### Calculated gap between filled and empty levels, maximum shift of a host atom and defect formation energy: carbon vacancies in crystals that contain oxygen

Let me start with what is in the table: 9 carbon vacancies in crystals that contain oxygen and their gap between filled and empty levels, maximum shift of a host atom and defect formation energy, each value from a VASP calculation with PBEsol.

| crystal | crystal structure | defect | gap between filled and empty levels (eV) | max. shift of a host atom (Å) | defect formation energy (eV) |
|---|---|---|---|---|---|
| CaCO3 | R-3c | C vacancy, cell of 29 atoms | 3.0 | 1.1 | 6.66 |
| CaH2CClO3 | C2/m | C vacancy, cell of 31 atoms | 2.4 | 1.2 | 3.16 |
| Si2CSO | Cc | C vacancy, cell of 29 atoms | 1.9 | 0.6 | 1.60 |
| CdCO3 | R-3c | C vacancy, cell of 29 atoms | 1.5 | 1.2 | 6.47 |
| CO2 | P4_12_12 | C vacancy, cell of 23 atoms | 0.1 | 0.1 | 5.12 |
| LaLuCO | R3m | C vacancy, cell of 27 atoms | 0.0 | 0.2 | -0.16 |
| ScAlCO | P6_3mc | C vacancy, cell of 31 atoms | 0.0 | 0.1 | 2.51 |
| MgCO3 | R-3c | C vacancy, cell of 29 atoms | 0.0 | 0.1 | 10.27 |
| CaMgC2O6 | R-3 | C vacancy, cell of 39 atoms | 0.0 | 0.4 | 10.02 |

As a rough rule in this table, a larger gap between filled and empty levels goes along with a larger maximum shift of a host atom, with some exceptions. Take the C vacancy in CO2 and the C vacancy in CaMgC2O6, though. The gap between filled and empty levels of the C vacancy in CO2 is larger, 0.1 eV to 0.0 eV, but its maximum shift of a host atom, at 0.1 Å, is smaller than the 0.4 Å of the C vacancy in CaMgC2O6.

The defects are neutral, and their energies are for atoms exchanged with the pure elements.